Crystals of three elements, calculated formation energy and minimum direct gap

Set: 8 crystals of three elements. Quantities: formation energy and minimum direct gap. Source: PBEsol+D3 calculations in SIESTA 5.4.2.

\begin{tabular}{lrrr}
\hline
crystal & structure & formation energy (eV/atom) & minimum direct gap (eV) \\
\hline
Mg4TeSe3 & P-43m & -1.11 & 2.2 \\
GaInN2 & P3m1 & -0.44 & 0.3 \\
Cd5Te4Se & I-4 & -0.31 & 0.8 \\
GaIn3Se4 & P3m1 & -0.52 & 0.2 \\
Rb3BrCl2 & P-3m1 & -2.25 & 4.5 \\
LiIO4 & I4\_1/a & -0.63 & 1.0 \\
ZnSnO3 & R32 & -1.76 & 1.1 \\
In2HgSe4 & I-4 & -0.50 & 0.5 \\
\hline
\end{tabular}

In most cases, where the formation energy is higher, the minimum direct gap is smaller. Cd5Te4Se goes against this. Its formation energy is higher than that of GaIn3Se4 (−0.31 eV/atom against −0.52 eV/atom). Yet its minimum direct gap is larger (0.8 eV against 0.2 eV). The 3 crystals that contain indium have a mean minimum direct gap of 0.3 eV. The rest average 1.9 eV. The minimum direct gap spans from 0.2 eV for GaIn3Se4 to 4.5 eV for Rb3BrCl2.